The table below lists the defect formation energy, maximum shift of a host atom and outward shift of the neighbours of 11 point defects in crystals that contain tantalum. All values were calculated with SevenNet-0 in SevenNet 0.13.0.

```
crystal,crystal structure,defect,defect formation energy (eV),max. shift of a host atom (Å),mean outward shift of neighbours (Å)
TaB,rock salt,"B vacancy, cell of 31 atoms",-0.36,0.02,0.02
Ta2WMoC4,Amm2,"W-on-Ta antisite (site 1 of 2), cell of 24 atoms",0.30,0.04,-0.02
Ta2NbC3,I4/mmm,"C vacancy (next to 1 Nb and 5 Ta), cell of 29 atoms",0.62,0.08,0.07
TaMoN2,P-3m1,"Ta vacancy, cell of 35 atoms",0.86,0.12,0.04
Hf2TaNbC4,P2/m,"C vacancy (next to 3 Hf, 1 Nb and 2 Ta), cell of 31 atoms",1.23,0.09,0.08
TaMo,Cmmm,"Ta vacancy, cell of 31 atoms",2.47,0.16,-0.10
TaNbP4,Cm,"P-on-Ta antisite, cell of 36 atoms",2.67,0.32,0.07
Ta2Nb4C3,C2/m,"Nb vacancy (site 2 of 2), cell of 26 atoms",3.73,0.07,0.05
LiTaO3,R3c,"Li vacancy, cell of 39 atoms",4.31,0.12,0.10
Ba2TaBiO6,I4/m,"O vacancy (5-fold site), cell of 29 atoms",4.98,0.40,0.09
Y2TaNbO8,C2,"Nb-on-Y antisite (site 2 of 2), cell of 24 atoms",5.36,0.13,-0.06
```

A larger maximum shift of a host atom usually goes together with a higher defect formation energy in this table. The tendency does not hold for the Ta vacancy in TaMoN2 and the Nb vacancy in Ta2Nb4C3: the Ta vacancy in TaMoN2 has the larger maximum shift of a host atom, 0.12 Å against 0.07 Å, but a lower defect formation energy, 0.86 eV against 3.73 eV.

The Ta vacancy in TaMo and the Li vacancy in LiTaO3 likewise do not follow the tendency. With 0.16 Å, the Ta vacancy in TaMo has a larger maximum shift of a host atom than the Li vacancy in LiTaO3, which reaches 0.12 Å. The defect formation energy of the Ta vacancy in TaMo is nonetheless lower, at 2.47 eV against 4.31 eV. The maximum shift of a host atom ranges from 0.02 Å for the B vacancy in TaB to 0.40 Å for the O vacancy in Ba2TaBiO6. The mean maximum shift of a host atom is 0.07 Å for the 4 crystals that contain carbon. It is 0.18 Å for all other crystals in the table.